### Results for films that contain iron: density of states near the Fermi level and net spin moment per atom

This table contains 6 films that contain iron together with their density of states near the Fermi level and net spin moment per atom. None of the values were taken from elsewhere, since I calculated all of them with PBE in GPAW. The atomic positions and cell shapes come from a relaxation that I had done before with LDA.

| crystal | crystal structure | film | DOS within 0.2 eV of the Fermi level (states/eV per atom) | net moment per atom (μB) |
|---|---|---|---|---|
| Fe4Ni3Ru2(10-10) | – | 10 Å, Ru at the surface | 1.43 | 1.245 |
| FeCoRuSi(110) | F-43m | 8.0 Å | 0.65 | 1.056 |
| Al2Fe4Ni3(10-10) | – | 10 Å, Al at the surface | 0.96 | 1.070 |
| Fe2Co3Pt(110) | – | 12 Å, Pt at the surface | 0.79 | 1.794 |
| Fe2Ni(10-10) | – | 10 Å, Fe at the surface | 1.16 | 1.837 |
| FeCo(110) | – | 12 Å, Fe at the surface | 0.65 | 2.200 |

The net spin moment per atom ranges from 1.056 μB for FeCoRuSi(110) to 2.200 μB for FeCo(110). The density of states near the Fermi level and the net spin moment per atom do not seem to be related in any clear way here.